**Table of elastic constant C12, Poisson's ratio and elastic constant C11 for crystals of space group Pm-3m**

The table below lists the elastic constant C12, Poisson's ratio and elastic constant C11 of 9 crystals of space group Pm-3m, all calculated with r2SCAN in VASP.

\begin{tabular}{lrrr}
\hline
crystal & C12 (GPa) & Poisson's ratio & C11 (GPa) \\
\hline
Sb & 18.7 & 0.31 & 153.35 \\
Y3GaP4 & 34.9 & 0.27 & 186.73 \\
Ca3GeN & 36.9 & 0.22 & 108.45 \\
Sc3InO & 65.6 & 0.24 & 185.48 \\
CdSn3S4 & 23.8 & 0.29 & 143.61 \\
Ba3GeO & 21.6 & 0.23 & 83.50 \\
LaY3Se4 & 21.7 & 0.32 & 201.12 \\
Lu3TlC & 34.3 & 0.16 & 215.77 \\
EuB6 & 10.0 & 0.21 & 456.95 \\
\hline
\end{tabular}

LaY3Se4 has the highest Poisson's ratio in the table, at 0.32, and Lu3TlC the lowest, at 0.16. In this table, elastic constant C11 and Poisson's ratio show no clear connection.